### Calculated distance to the site's neighbours and maximum gap near the Fermi level for point defects in crystals that contain arsenic

For 18 point defects in crystals that contain arsenic we computed the distance to the site's neighbours and maximum gap near the Fermi level with r2SCAN in VASP, and the results are collected in the table.

```json
[
  {"crystal": "GeAs", "crystal structure": "–", "defect": "8.33% Al, sheet", "mean distance to neighbours (Å)": 2.5051, "max. gap near the Fermi level (eV)": 1.738},
  {"crystal": "Al2Ga4As3P3", "crystal structure": "P3m1", "defect": "Si-doped, cell of 36 atoms", "mean distance to neighbours (Å)": 2.4070, "max. gap near the Fermi level (eV)": 1.249},
  {"crystal": "Al4In2As3P3", "crystal structure": "Cm", "defect": "11.1% Si", "mean distance to neighbours (Å)": 2.5088, "max. gap near the Fermi level (eV)": 1.501},
  {"crystal": "GaAlAs2", "crystal structure": "P-4m2", "defect": "Cd-doped, cell of 32 atoms", "mean distance to neighbours (Å)": 2.5919, "max. gap near the Fermi level (eV)": 1.291},
  {"crystal": "Al7GaSb4As4", "crystal structure": "Cm", "defect": "12.5% Sn", "mean distance to neighbours (Å)": 2.6265, "max. gap near the Fermi level (eV)": 0.536},
  {"crystal": "Li3AsO4", "crystal structure": "Pmn2_1", "defect": "N-doped, cell of 32 atoms", "mean distance to neighbours (Å)": 1.9684, "max. gap near the Fermi level (eV)": 2.488},
  {"crystal": "Al3GaAs2P2", "crystal structure": "Pm", "defect": "12.5% Si", "mean distance to neighbours (Å)": 2.4177, "max. gap near the Fermi level (eV)": 1.336},
  {"crystal": "ZnSiAs2", "crystal structure": "I-42d", "defect": "Sb-doped, cell of 32 atoms", "mean distance to neighbours (Å)": 2.6704, "max. gap near the Fermi level (eV)": 0.681},
  {"crystal": "BeSnAs2", "crystal structure": "I-42d", "defect": "Ge-doped, cell of 32 atoms", "mean distance to neighbours (Å)": 2.4779, "max. gap near the Fermi level (eV)": 0.874},
  {"crystal": "Ga2InAs3", "crystal structure": "Pmm2", "defect": "8.33% C", "mean distance to neighbours (Å)": 2.0597, "max. gap near the Fermi level (eV)": 0.348},
  {"crystal": "AlInAs2", "crystal structure": "Cm", "defect": "Si-doped, cell of 24 atoms", "mean distance to neighbours (Å)": 2.4037, "max. gap near the Fermi level (eV)": 1.031},
  {"crystal": "AlInSbAs", "crystal structure": "R3m", "defect": "Zn-doped, cell of 28 atoms", "mean distance to neighbours (Å)": 2.5797, "max. gap near the Fermi level (eV)": 0.312},
  {"crystal": "AlInAsP", "crystal structure": "Pmm2", "defect": "Si-doped, cell of 32 atoms", "mean distance to neighbours (Å)": 2.3806, "max. gap near the Fermi level (eV)": 1.377},
  {"crystal": "Al2GaAs2P", "crystal structure": "Cm", "defect": "25% Te", "mean distance to neighbours (Å)": 2.6983, "max. gap near the Fermi level (eV)": 1.599},
  {"crystal": "Al2In2Sb3As", "crystal structure": "Pmm2", "defect": "12.5% Ti", "mean distance to neighbours (Å)": 2.7345, "max. gap near the Fermi level (eV)": 0.421},
  {"crystal": "Al3In2As3P2", "crystal structure": "R3m", "defect": "S-doped, cell of 30 atoms", "mean distance to neighbours (Å)": 2.5011, "max. gap near the Fermi level (eV)": 0.803},
  {"crystal": "Al2GaAs3", "crystal structure": "Imm2", "defect": "In-doped, cell of 30 atoms", "mean distance to neighbours (Å)": 2.6067, "max. gap near the Fermi level (eV)": 1.786},
  {"crystal": "AlGaAsP", "crystal structure": "Pmm2", "defect": "Zn-doped, cell of 32 atoms", "mean distance to neighbours (Å)": 2.4050, "max. gap near the Fermi level (eV)": 1.488}
]
```

The largest distance to the site's neighbours belongs to Al2In2Sb3As with 12.5% Ti (2.7345 Å), the smallest distance to the site's neighbours to N-doped Li3AsO4 (1.9684 Å). We looked for a trend between the maximum gap near the Fermi level and the distance to the site's neighbours here and found none worth stating. For the 3 crystals that contain antimony, the distance to the site's neighbours averages 2.6469 Å, compared with 2.4402 Å for all the others.